## Computed volume per atom and band gap on the k-point mesh of selected crystals of space group C2 that contain oxygen

The table lists the volume per atom and band gap on the k-point mesh of 8 crystals of space group C2 that contain oxygen, calculated with PBE+U in VASP 6.6.1. Zero stands for any gap under 0.1 eV.

\begin{tabular}{lrr}
\hline
crystal & volume per atom (Å³) & gap on the k-point mesh (eV) \\
\hline
Sr6Gd2In4O15 & 16.6 & 1.9 \\
Ba6Y2Co4O15 & 16.5 & 1.6 \\
MnGa2As3O12 & 15.1 & 1.3 \\
SrDyMn4O7 & 14.3 & 0.0 \\
Mn7AgRh2O12 & 12.0 & 0.0 \\
CaFe2Si4O12 & 11.7 & 2.9 \\
Li5Cr5Fe2O12 & 9.4 & 1.7 \\
Li5Fe2Ni5O12 & 8.9 & 0.0 \\
\hline
\end{tabular}

The band gap on the k-point mesh averages 0.4 eV over the 3 entries that contain manganese and 1.6 eV over all other entries. Within this table, band gap on the k-point mesh does not follow volume per atom in any evident way.